# Crystals that contain tin: computed band gaps

Below are the band gaps of 8 crystals that contain tin. These were computed, not measured. We used RPBE as run in ABINIT. We did not relax the structures here. That had been done earlier with r2SCAN. No calculation was needed for the mean atomic mass. The formula fixed it.

| crystal | structure | band gap (eV) | mean atomic mass (u) |
|---|---|---|---|
| Si2SnO6 | C2 | 3.651 | 30.1 |
| SrTi2SnO6 | P4/mmm | 1.573 | 39.8 |
| Ti2SnPbO6 | P4/mmm | 1.305 | 51.8 |
| HgSnCO | R3m | 0.000 | 86.8 |
| TiPdSn | half-Heusler | 0.485 | 91.0 |
| ZrTiPd2Sn2 | P-4m2 | 0.479 | 98.2 |
| HgGeSnO | R3m | 0.000 | 102.0 |
| ZrPdSn | half-Heusler | 0.487 | 105.5 |

Mean atomic mass and band gap tended to move in opposite directions. A higher mean atomic mass usually came with a smaller band gap. The tendency failed for ZrPdSn and HgSnCO. ZrPdSn had a higher mean atomic mass (105.5 u against 86.8 u). But its band gap of 0.487 eV was larger than the 0.000 eV of HgSnCO.